For 10 crystals of space group P3m1, the minimum direct gaps were calculated with WC, using FLEUR, and the results are collected in the following table. Prior to these calculations, each crystal structure was relaxed with r2SCAN. Unlike the other columns, the mean atomic mass is obtained from the formula alone and was not calculated.

```
crystal,mean atomic mass (u),minimum direct gap (eV)
AlGa2Sb3,89,0.19
ZnCd3Se2S2,78,0.54
CuBiNF,76,0.74
AlIn2P3,58,1.07
ZrCdN2,58,1.24
Zn3SeS2,57,1.30
MgZn3SeS3,49,1.54
MgCdO2,42,0.78
ScCuNF,35,1.35
GaAlN2,31,2.55
```

Of the crystals listed, GaAlN2 has the largest minimum direct gap (2.55 eV), while AlGa2Sb3 has the smallest minimum direct gap (0.19 eV). On the whole, a higher mean atomic mass is accompanied by a smaller minimum direct gap, though some exceptions occur. The trend does not hold for ZrCdN2 and MgCdO2: although ZrCdN2 has the higher mean atomic mass of the two (58 u against 42 u), its minimum direct gap of 1.24 eV is larger than the 0.78 eV of MgCdO2. A mean minimum direct gap of 1.47 eV is obtained for the 4 crystals that contain nitrogen, and one of 0.90 eV for the rest.